Calculated maximum zone-centre phonon frequency without LO shift, minimum optical phonon frequency and density of crystals of two elements

Below are the maximum zone-centre phonon frequency without LO shift, minimum optical phonon frequency and density of 13 crystals of two elements. All values come from calculations with optB88-vdW in CP2K.

```
crystal,structure,"max. phonon at Γ, no LO shift (cm⁻¹)",min. optical phonon at Γ (cm⁻¹),density (g/cm³)
WO3,P6/mmm,951.30,-279.2,6.41
WO3,P4/nmm,1001.05,-184.8,6.89
HfS2,Pa-3,352.08,-91.0,6.59
InSe,C2/m,203.93,53.5,5.74
NbTe2,R3m,225.07,93.4,6.74
GeSe2,CdI2 type,257.21,104.9,5.34
SiSe2,CdI2 type,450.47,125.2,4.59
TaSe2,CdI2 type,256.75,143.3,8.23
WMo2,CdI2 type,231.06,170.8,12.98
TiS,WC type,366.57,315.1,4.41
LiH,P6_3/mmc,1005.07,347.0,0.68
ReO3,ReO3 type,709.16,364.2,7.31
HfB2,P6/mmm,785.10,431.0,11.15
```

Sorting the crystals by density leaves the maximum zone-centre phonon frequency without LO shift without any clear order, so the two appear unrelated in this set. The phonon frequencies in the table follow one convention: a negative number stands for an imaginary frequency, and an imaginary frequency means that the structure is unstable in this form.